Here we report calculated ionisation energy, electron affinity and band gap for 10 films that contain gallium. All values come from PW91 calculations run in SIESTA. Structural relaxation was carried out separately, with PBEsol, ahead of these calculations.

| crystal | crystal structure | film | ionisation energy (eV) | electron affinity (eV) | band gap (eV) |
|---|---|---|---|---|---|
| Al5Ga2N7(110) | – | 11 Å, Ga at the surface | 5.92 | 3.431 | 2.492 |
| Ga2O3(100) | C2/m | 11.9 Å | 7.06 | 4.876 | 2.180 |
| AlGaS3(010) | C2/m | 3.6 Å | 5.52 | 3.985 | 1.532 |
| AlGa2AsP2(11-20) | P3m1 | 7.8 Å | 5.24 | 4.061 | 1.180 |
| GaIn2SbAs2(11-20) | P3m1 | 8.6 Å | 4.71 | 3.807 | 0.900 |
| GaAs(110) | zinc blende | 14.1 Å | 4.84 | 3.971 | 0.869 |
| Al3Ga2Sb5(100) | C2 | 19.4 Å | 4.49 | 3.920 | 0.567 |
| Al2GaIn2As5(010) | Cm | 6.2 Å | 5.09 | 4.688 | 0.407 |
| VGaC2(11-20) | P6_3mc | 8.3 Å | 4.34 | 3.948 | 0.388 |
| GaIn4Sb5(100) | Imm2 | 6.8 Å | 4.50 | 4.302 | 0.196 |

Crystals with a higher ionisation energy tend to have a larger band gap as well, though not necessarily without exceptions. Al2GaIn2As5(010) and GaIn2SbAs2(11-20) run against this pattern. Al2GaIn2As5(010) has the higher ionisation energy (5.09 eV vs. 4.71 eV), and still its band gap, 0.407 eV, is smaller than the 0.900 eV found for GaIn2SbAs2(11-20). Splitting the table, we find a mean ionisation energy of 4.57 eV for the 3 crystals that contain antimony and of 5.43 eV for all others.